## Point defects in crystals that contain oxygen: maximum atomic spin moment and maximum gap near the Fermi level

Listed here are 9 point defects in crystals that contain oxygen with their maximum atomic spin moment and maximum gap near the Fermi level, calculated with PW91 in SIESTA 5.4.2. All structures were first relaxed with PBE.

| crystal | crystal structure | defect | max. spin moment of an atom (μB) | max. gap near the Fermi level (eV) |
|---|---|---|---|---|
| BPO4 | I-4 | B vacancy, cell of 29 atoms | 0.586 | 6.2 |
| Li2TaNbO6 | R3 | Li vacancy (site 1 of 2), cell of 39 atoms | 0.087 | 3.3 |
| Mg2TiGeO6 | R3 | F-doped, cell of 40 atoms | 0.452 | 3.1 |
| Hf3TiO8 | I-42m | Ta-doped, cell of 24 atoms | 0.446 | 3.1 |
| MgZnW2O8 | P2 | Ta-doped, cell of 24 atoms | 0.143 | 3.0 |
| CaV2O6 | C2/m | O vacancy (site 3 of 3), cell of 26 atoms | 1.715 | 2.2 |
| Ta2O5 | Cmmm | Mo-doped, cell of 28 atoms | 0.742 | 1.3 |
| GaInO3 | P6_3/mmc | N-doped, cell of 30 atoms | 0.831 | 1.2 |
| MgZn2O3 | P3m1 | 16.7% N | 0.862 | 0.3 |

At 6.2 eV, the maximum gap near the Fermi level of the B vacancy in BPO4 is the largest in the set. The maximum gap near the Fermi level of MgZn2O3 with 16.7% N is the smallest, at 0.3 eV. The maximum atomic spin moment tends to be smaller in crystals whose maximum gap near the Fermi level is larger. For the B vacancy in BPO4 and Ta-doped MgZnW2O8 the order is not as expected. The B vacancy in BPO4 has a larger maximum gap near the Fermi level (6.2 eV against 3.0 eV) and a larger maximum atomic spin moment (0.586 μB against 0.143 μB).